This table gives net spin moments per atom for 17 crystals of space group P4/mmm. None of these values are measured. They come from LDA calculations carried out in CP2K. Before these calculations, the structures were relaxed with a different method, PBEsol. Keep in mind that the mean atomic mass is taken from the formula and is not an outcome of the calculations.

```
crystal,net moment per atom (μB),mean atomic mass (u)
MnAl2Cu,0.552,43
Ga2CoNi,0.041,64
Na5NiC2S,0.111,26
KFeF3,0.000,30
Fe2SnPbO6,0.672,53
TiCoF6,0.375,28
La3Al2FeO9,0.167,45
MnNi3N,0.801,49
Na5NiSN2,0.111,26
Y2NiSnO6,0.043,45
VCo3N,0.597,48
Fe2Mo2N,0.244,64
ScTiCu2,0.114,55
MnFe3N,1.803,47
La2NiSnO6,0.065,55
Mn5CdSe,0.000,67
MnAl,1.180,41
```

The 5 crystals that contain manganese have a mean net spin moment per atom of 0.867 μB, compared with 0.212 μB for the others. In this table there is no clear relation between the net spin moment per atom and the mean atomic mass.